This memo collects calculated band gap, density and lattice parameter a for 14 crystals of space group I-42m that contain tellurium. The calculations were run with PBEsol in GPAW.

| crystal | band gap (eV) | density (g/cm³) | a (Å) |
|---|---|---|---|
| ZrTl2NiTe4 | 0.00 | 7.78 | 8.306 |
| Al3GaTe4 | 0.00 | 5.30 | 7.955 |
| ZnAg2SnTe4 | 0.00 | 6.09 | 6.233 |
| In4GeBi2Te | 0.00 | 6.43 | 6.516 |
| MnTl2GeTe4 | 0.00 | 7.47 | 8.285 |
| MnCu2SnTe4 | 0.00 | 6.00 | 6.079 |
| ZnCu2GeTe4 | 0.00 | 6.06 | 5.987 |
| NaAg2SbTe4 | 0.16 | 5.30 | 6.823 |
| ZnCu2SiTe4 | 0.20 | 5.84 | 5.937 |
| Cd4Te3Se | 0.58 | 5.86 | 6.373 |
| Cd4TeSeS2 | 0.59 | 5.42 | 6.047 |
| MgZn2HgTe4 | 0.96 | 5.85 | 6.221 |
| Zn4Te3Se | 1.16 | 5.70 | 5.955 |
| K2AlInTe4 | 1.23 | 4.72 | 8.513 |

The band gap does not follow the lattice parameter a in any clear way across this set. Two crystals with nearly equal lattice parameter a are ZnCu2SiTe4 (5.937 Å) and Zn4Te3Se (5.955 Å). Their band gap still differs clearly: 0.20 eV for ZnCu2SiTe4, 1.16 eV for Zn4Te3Se. The largest lattice parameter a in the table belongs to K2AlInTe4 (8.513 Å), and the smallest belongs to ZnCu2SiTe4 (5.937 Å).

Measured band gaps are usually larger than those calculated with PBEsol.